Using VASP 6.6.1 at the PBE level, we have calculated the Fermi velocity and lattice parameter a of 18 crystals with the half-Heusler structure, and the table below sets them side by side.

| crystal | mean Fermi velocity (×10⁵ m/s) | a (Å) |
|---|---|---|
| DyPdBi | 0.581 | 6.775 |
| CeCuBi | 1.007 | 6.764 |
| LiCeBi | 1.011 | 6.829 |
| ErAuSn | 1.070 | 6.777 |
| AgAuO | 1.405 | 5.815 |
| HfCoSb | 1.475 | 6.281 |
| AlCoNi | 1.669 | 5.488 |
| TiNiSb | 2.392 | 5.952 |
| TaCoSb | 2.842 | 5.967 |
| IrMoSi | 3.719 | 5.856 |
| YbPdBi | 4.282 | 6.749 |
| KInRh | 4.333 | 6.833 |
| KInPt | 4.547 | 6.986 |
| MnHgSi | 5.164 | 6.257 |
| LiMgBi | 6.427 | 6.557 |
| CdCuSb | 8.485 | 6.388 |
| CdAuSb | 8.905 | 6.675 |
| GaCuSi | 8.994 | 5.811 |

The Fermi velocity does not appear to follow the lattice parameter a in any clear way across this table. A similar lattice parameter a does not guarantee a similar Fermi velocity. For IrMoSi and GaCuSi the lattice parameter a is 5.856 Å and 5.811 Å, but the Fermi velocity is 3.719 ×10⁵ m/s and 8.994 ×10⁵ m/s.